The table lists the mean nearest-neighbour distance and density of 10 crystals that contain zirconium, calculated at the rev-vdW-DF2 level with VASP 6.6.1.

```
crystal	mean nearest-neighbour distance (Å)	density (g/cm³)
ZrVMoS6 (P3m1)	2.452	4.2
ZrWTe2Se2 (P3m1)	2.693	7.6
ZrMoTe4 (P-6m2)	2.823	7.0
ZrHf2Se3S3 (P3m1)	2.609	6.1
ZrWTe3Se (P3m1)	2.754	7.7
ZrMoTe2Se2 (Pm)	2.670	6.8
ZrCu (P4/nmm)	2.713	7.4
ZrHf2S6 (P-31m)	2.545	5.3
Zr2TiSe6 (R-3)	2.611	5.4
ZrHfCl6 (P-31m)	2.518	3.9
```

- Among the crystals considered, ZrMoTe4 has the largest mean nearest-neighbour distance (2.823 Å), while ZrVMoS6 has the smallest (2.452 Å).
- The mean nearest-neighbour distance generally follows the density, being larger in crystals whose density is higher.
- This tendency is not without exceptions. Although ZrWTe2Se2 has the higher density (7.6 g/cm³ against 7.0 g/cm³ for ZrMoTe4), its mean nearest-neighbour distance of 2.693 Å is smaller than that of ZrMoTe4, 2.823 Å.